Lattice parameter b, volume per atom, density of states near the Fermi level and formation energy, crystals of space group Pm that contain germanium

The lattice parameter b, volume per atom, density of states near the Fermi level and formation energy of 8 crystals of space group Pm that contain germanium were calculated with LDA, using CP2K 2026.2, and are given in the table.

```json
[
  {"crystal": "Si6GeC", "b (Å)": 3.59, "volume per atom (Å³)": 17.04, "DOS within 0.2 eV of the Fermi level (states/eV per atom)": 0.1, "formation energy (eV/atom)": 0.215},
  {"crystal": "Zr2Ti2Si3Ge", "b (Å)": 3.64, "volume per atom (Å³)": 15.86, "DOS within 0.2 eV of the Fermi level (states/eV per atom)": 0.3, "formation energy (eV/atom)": -0.852},
  {"crystal": "Ni4Si3Ge", "b (Å)": 3.34, "volume per atom (Å³)": 11.77, "DOS within 0.2 eV of the Fermi level (states/eV per atom)": 0.3, "formation energy (eV/atom)": -0.479},
  {"crystal": "GeSn6C", "b (Å)": 4.19, "volume per atom (Å³)": 26.47, "DOS within 0.2 eV of the Fermi level (states/eV per atom)": 0.2, "formation energy (eV/atom)": 0.435},
  {"crystal": "CoNi3Si3Ge", "b (Å)": 3.24, "volume per atom (Å³)": 11.68, "DOS within 0.2 eV of the Fermi level (states/eV per atom)": 0.3, "formation energy (eV/atom)": -0.489},
  {"crystal": "GePb6C", "b (Å)": 3.49, "volume per atom (Å³)": 26.23, "DOS within 0.2 eV of the Fermi level (states/eV per atom)": 0.4, "formation energy (eV/atom)": 0.443},
  {"crystal": "Si3GeSnC3", "b (Å)": 3.31, "volume per atom (Å³)": 13.50, "DOS within 0.2 eV of the Fermi level (states/eV per atom)": 0.1, "formation energy (eV/atom)": 0.334},
  {"crystal": "Co2Ni2SiGe3", "b (Å)": 3.23, "volume per atom (Å³)": 12.19, "DOS within 0.2 eV of the Fermi level (states/eV per atom)": 0.4, "formation energy (eV/atom)": -0.349}
]
```

Lattice parameter b spans from 3.23 Å for Co2Ni2SiGe3 to 4.19 Å for GeSn6C. Volume per atom tends to be larger where lattice parameter b is larger.

Zr2Ti2Si3Ge and GePb6C go against this: Zr2Ti2Si3Ge has the larger lattice parameter b (3.64 Å against 3.49 Å) but the smaller volume per atom (15.86 Å³ against 26.23 Å³). For the 3 crystals that contain nickel, mean lattice parameter b is 3.27 Å. For all others it is 3.64 Å.